## Formation energy and volume per atom of crystals that contain copper

Take 6 crystals that contain copper. Their formation energy and volume per atom were worked out with PBE in VASP 6.6.1, and that is what the table shows. The mean atomic mass isn't a result of the calculations. It follows directly from the formula.

```
crystal      structure  formation energy (eV/atom)  volume per atom (Å³)  mean atomic mass (u)
BaCaCu2Se4      P4/mmm                       -0.95                  25.8                  77.5
CuAu5Sn6         P-3m1                       -0.18                  22.9                 146.7
CuAu2Pd3Sn6      P-3m1                       -0.33                  21.4                 124.1
Co3Cu7Sb3         P6_3                        0.12                  13.9                  75.9
Cu12SiGeSn2       Fmm2                        0.00                  13.6                  68.8
CuBO2            I-42d                       -1.44                   8.3                  26.6
```

Of all the crystals here, the volume per atom is largest for BaCaCu2Se4 (25.8 Å³) and smallest for CuBO2 (8.3 Å³). There is a tendency here: where the volume per atom is larger, the mean atomic mass is usually higher too. Compare BaCaCu2Se4 with CuAu5Sn6. The volume per atom is larger for BaCaCu2Se4 (25.8 Å³ against 22.9 Å³), but the mean atomic mass of BaCaCu2Se4 is lower (77.5 u against 146.7 u).